**Table of band gap, Young's modulus and elastic constant C12, crystals that contain bromine**

The table lists the band gap, Young's modulus and elastic constant C12 of 7 crystals that contain bromine. All values were calculated with PBE in GPAW 26.7.0.

```
crystal              band gap (eV)  Young's modulus (GPa)  C12 (GPa)
Sc2PBr3 (P4/mmm)              0.00                  80.34       25.5
NaCaLaBr6 (P312)              3.64                  23.01       15.4
KInBr2 (P-3m1)                2.70                  16.04       11.8
CsK3I2Br2 (I4/mmm)            3.81                  14.19        3.5
CsRb3H2Br2 (I4/mmm)           2.79                  16.29        4.6
WSBr (F-43m)                  0.91                  88.37       39.8
Rb2SnBr6 (Fm-3m)              1.31                  11.81        7.0
```

- The band gap is largest for CsK3I2Br2 and smallest for Sc2PBr3. The two values are 3.81 eV and 0.00 eV.
- In most cases, where the band gap is larger, the elastic constant C12 is lower.
- Not all pairs follow the trend. NaCaLaBr6 has a larger band gap than Rb2SnBr6 (3.64 eV vs. 1.31 eV). Its elastic constant C12 is higher, though: 15.4 GPa vs. 7.0 GPa.

With PBE, calculated band gaps usually come out below the measured ones. Not every crystal here is known to be makeable. Some exist only on paper. These calculations do not settle that question.